Zinc-doped crystals compared by maximum gap near the Fermi level and substitution energy

This table covers 11 zinc-doped crystals. Its columns hold the maximum gap near the Fermi level and substitution energy, which we obtain from PBE calculations in SIESTA.

```
crystal     crystal structure                                                                defect  max. gap near the Fermi level (eV)  substitution energy (eV)
ScGaO3                    R-3                                            Zn-doped, cell of 40 atoms                               3.876                     6.998
Ca2WMoO8                  I-4                                            Zn-doped, cell of 24 atoms                               3.087                     5.492
Li2Al3AgO6               C2/m                                            Zn-doped, cell of 36 atoms                               2.366                     5.049
Sc2CdS4                   I-4                                            Zn-doped, cell of 35 atoms                               2.330                     4.137
YAlInN3                  P3m1                                            Zn-doped, cell of 54 atoms                               1.684                     2.918
GaAlN2                    R3m                                            Zn-doped, cell of 28 atoms                               2.574                     2.181
Li4SiGeS6                  Cm                                            Zn-doped, cell of 36 atoms                               1.484                     1.769
AlIn2AsP2                P3m1  Zn-doped, +1.5% biaxial strain in the (0001) plane, cell of 24 atoms                               0.679                     1.327
AlGa2As3                I-4m2                                            Zn-doped, cell of 30 atoms                               0.754                     1.088
GaAlSb2                   R3m                                            Zn-doped, cell of 28 atoms                               0.370                     0.672
MgHgS2                  P-4m2                                            Zn-doped, cell of 32 atoms                               1.391                    −0.939
```

Of all entries, Zn-doped ScGaO3 shows the highest substitution energy (6.998 eV), while Zn-doped MgHgS2 shows the lowest substitution energy (−0.939 eV). Crystals with a higher substitution energy mostly have a larger maximum gap near the Fermi level as well. The tendency fails for Zn-doped Sc2CdS4 against Zn-doped GaAlN2: the substitution energy of Zn-doped Sc2CdS4 is higher (4.137 eV versus 2.181 eV), and still its maximum gap near the Fermi level is smaller (2.330 eV versus 2.574 eV). Splitting the table, we find a mean substitution energy of 5.846 eV among the 3 crystals that contain oxygen and 1.644 eV among the remaining ones.